We begin with a table of 12 single layers and their electron affinity, ionisation energy and band gap. The values come from calculations with LDA, carried out in GPAW 26.7.0. The crystal structures were relaxed beforehand with r2SCAN+rVV10, a different method from the one used for these values.

```
crystal   electron affinity (eV)  ionisation energy (eV)  band gap (eV)
CrCl3                       5.12                     6.7          1.546
CdI2                        3.88                     6.4          2.492
Sc2Ge2S5                    5.36                     6.3          0.959
NiBr2                       5.56                     6.0          0.429
TlI                         2.84                     5.5          2.627
AlGa2N3                     2.96                     5.6          2.689
PbBr2                       4.60                     7.2          2.575
CoSbS3                      5.08                     5.4          0.287
GeO                         3.82                     5.8          2.010
Hf2TiS6                     5.72                     6.4          0.640
PbO                         2.46                     5.1          2.641
SnO                         3.14                     5.7          2.523
```

The band gap ranges from 0.287 eV for CoSbS3 to 2.689 eV for AlGa2N3. If we compare the band gap with the electron affinity, we see a general tendency for a larger band gap to come with a smaller electron affinity. An exception is Sc2Ge2S5. Its band gap (0.959 eV) is larger than that of CoSbS3 (0.287 eV), while its electron affinity (5.36 eV) is larger than that of CoSbS3 (5.08 eV). The 3 crystals that contain sulfur have a mean band gap of 0.629 eV, while the others average 2.170 eV.